Table of ionisation energy and minimum direct gap for films that contain gallium

For 16 films that contain gallium, we calculated the ionisation energy and minimum direct gap with HSE06@PBE, using GPAW. The results are collected in the table below. We used structures that had previously been relaxed with PBEsol.

| crystal | crystal structure | film | ionisation energy (eV) | minimum direct gap (eV) |
|---|---|---|---|---|
| AlGaInN3(100) | P2_1 | 9.8 Å | 6.36 | 2.57 |
| AlGaO3(100) | – | 12 Å, Al at the surface | 8.16 | 4.98 |
| AlGa2As3(100) | Imm2 | 8.1 Å | 5.47 | 1.91 |
| YGa3O6(0001) | – | 9 Å, Y at the surface | 3.75 | 2.98 |
| NbGaO4(110) | C2/m | 10.8 Å | 8.40 | 5.46 |
| Ga4SbAsP2(010) | Cm | 4.0 Å | 5.62 | 2.39 |
| AlGaBP3(010) | Imm2 | 7.2 Å | 5.43 | 1.77 |
| GaAs(110) | zinc blende | 16.1 Å | 5.25 | 1.51 |
| Ga2Se3(010) | – | 12 Å, Se at the surface | 5.92 | 2.26 |
| Ga5SbAs4(010) | Cm | 8.1 Å | 5.22 | 1.76 |
| AlGa2N3(010) | Imm2 | 18.9 Å | 6.80 | 3.53 |
| SrLaGaO4(100) | I4mm | 9.6 Å | 5.62 | 4.12 |
| GaInS3(010) | Cc | 10.0 Å | 6.22 | 1.46 |
| Ga2SiGeO7(010) | Cm | 12.4 Å | 8.97 | 4.67 |
| LiGaO2(001) | P4_12_12 | 6.4 Å | 7.74 | 4.38 |
| GaInAsP(11-20) | – | 8 Å, As at the surface | 5.56 | 2.09 |

- Looking at the minimum direct gap, the largest value belongs to NbGaO4(110) (5.46 eV) and the smallest to GaInS3(010) (1.46 eV).
- On the whole, the ionisation energy rises with the minimum direct gap.
- The trend does not hold for YGa3O6(0001) and GaInS3(010). Although the minimum direct gap of YGa3O6(0001) is larger (2.98 eV versus 1.46 eV), its ionisation energy (3.75 eV) is lower than that of GaInS3(010) (6.22 eV).
- The mean minimum direct gap is 4.43 eV among the 6 entries that contain oxygen and 2.12 eV among those that do not.